Using PBEsol in SIESTA 5.4.2, we calculated the densities of states near the Fermi level of 9 crystals that contain molybdenum, and the results are collected in the table below. The structures used here come from an earlier relaxation with PBE, a different method from the one used for the values. The mean atomic mass is given by the formula of each crystal, not by the calculations.

```json
[
  {"crystal": "TiMoB2", "structure": "I4_1md", "DOS within 0.2 eV of the Fermi level (states/eV per atom)": 0.239, "mean atomic mass (u)": 41.36},
  {"crystal": "TiMoSi4", "structure": "F222", "DOS within 0.2 eV of the Fermi level (states/eV per atom)": 0.358, "mean atomic mass (u)": 42.69},
  {"crystal": "MoN", "structure": "P6_3/mmc", "DOS within 0.2 eV of the Fermi level (states/eV per atom)": 0.399, "mean atomic mass (u)": 54.98},
  {"crystal": "VMoB2", "structure": "I4_1md", "DOS within 0.2 eV of the Fermi level (states/eV per atom)": 0.436, "mean atomic mass (u)": 42.13},
  {"crystal": "Nb2WMo2", "structure": "Fmm2", "DOS within 0.2 eV of the Fermi level (states/eV per atom)": 0.561, "mean atomic mass (u)": 112.31},
  {"crystal": "Al2CuMo2", "structure": "I4mm", "DOS within 0.2 eV of the Fermi level (states/eV per atom)": 0.665, "mean atomic mass (u)": 61.88},
  {"crystal": "Mo3B", "structure": "Cmcm", "DOS within 0.2 eV of the Fermi level (states/eV per atom)": 0.671, "mean atomic mass (u)": 74.67},
  {"crystal": "CuAg2Mo2", "structure": "I4mm", "DOS within 0.2 eV of the Fermi level (states/eV per atom)": 0.770, "mean atomic mass (u)": 94.24},
  {"crystal": "CrMo2", "structure": "P-3m1", "DOS within 0.2 eV of the Fermi level (states/eV per atom)": 0.989, "mean atomic mass (u)": 81.30}
]
```

As a loose trend, the mean atomic mass is higher in those crystals whose density of states near the Fermi level is higher. The comparison of Mo3B with Nb2WMo2 goes against the trend. With 0.671 states/eV per atom to 0.561 states/eV per atom, Mo3B has the higher density of states near the Fermi level, but with 74.67 u to 112.31 u, its mean atomic mass is the lower of the two. CrMo2 has the highest density of states near the Fermi level in the table, 0.989 states/eV per atom, and TiMoB2 the lowest density of states near the Fermi level, 0.239 states/eV per atom.